The table below lists the maximum atomic spin moment and maximum shift of a host atom of 13 point defects in crystals that contain nickel, all calculated with PBE in the unnamed plane-wave code.

```
crystal     crystal structure                                                                   defect  max. spin moment of an atom (μB)  max. shift of a host atom (Å)
MnNiO3                    R-3                                         O interstitial, cell of 41 atoms                              2.25                           0.67
MnNi6Se8                Fm-3m                               Se vacancy (5-fold site), cell of 29 atoms                              2.83                           0.45
YNi5                   P6/mmm                         Y-on-Ni antisite (6-fold site), cell of 36 atoms                              0.29                           0.22
Fe7Co6Ni                 P2/m                        Co-on-Fe antisite (site 2 of 4), cell of 28 atoms                              2.82                           0.13
Ni3Pt              Cu3Au type                                         B interstitial, cell of 33 atoms                              0.70                           0.12
MgNi3C                  Pm-3m                                             Mg vacancy, cell of 34 atoms                              0.09                           0.07
Al2CoNi                P4/mmm                                             Al vacancy, cell of 31 atoms                              0.32                           0.06
FeCoNiPt               P4/mmm                                      Ni-on-Pt antisite, cell of 32 atoms                              2.89                           0.06
NiPt3              Cu3Au type                                      Ni-on-Pt antisite, cell of 32 atoms                              0.89                           0.04
FeNi4                    I4/m                                             Fe vacancy, cell of 29 atoms                              2.83                           0.04
NiPt                   P4/mmm                                         H interstitial, cell of 33 atoms                              0.75                           0.04
Fe2Ni2CuAu                 Pm  Cu-on-Ni antisite (next to 2 Au, 1 Cu, 3 Fe and 6 Ni), cell of 36 atoms                              2.68                           0.03
HfCoNiSi2               I-4m2                                      Ni-on-Co antisite, cell of 25 atoms                              0.51                           0.01
```

If you sort by maximum atomic spin moment, the Ni-on-Pt antisite in FeCoNiPt comes out on top with 2.89 μB, while the Mg vacancy in MgNi3C sits at the bottom with 0.09 μB. Knowing the maximum atomic spin moment of a crystal here tells you little about its maximum shift of a host atom.